Values of density of states near the Fermi level and formation energy for 11 crystals of space group C2/m are given below. They were computed with VASP using PBE.

```
crystal     DOS within 0.2 eV of the Fermi level (states/eV per atom)  formation energy (eV/atom)
BaSc2ZrS4                                                        0.40                      -1.713
Zr2CN                                                            0.26                      -1.391
BaSrPd4As4                                                       0.45                      -0.753
Ca2WN2                                                           0.41                      -0.710
BaSb2                                                            0.27                      -0.660
CoMo2S4                                                          0.52                      -0.622
ZrTiW2C4                                                         0.32                      -0.461
MnNi2Pt                                                          1.14                      -0.119
Bi3Sb4Br3                                                        0.54                      -0.112
Ni2Au                                                            1.50                       0.141
TiIn6W                                                           0.57                       0.265
```

Crystals with a higher density of states near the Fermi level tend to have a higher formation energy. The tendency does not hold for BaSrPd4As4 compared with ZrTiW2C4. Although BaSrPd4As4 has the higher density of states near the Fermi level (0.45 states/eV per atom, against 0.32 states/eV per atom for ZrTiW2C4), its formation energy of -0.753 eV/atom is lower than the -0.461 eV/atom of ZrTiW2C4. The 3 crystals that contain zirconium have a mean formation energy of -1.188 eV/atom. For the others, the mean is -0.321 eV/atom. Formation energy ranges from -1.713 eV/atom for BaSc2ZrS4 to 0.265 eV/atom for TiIn6W.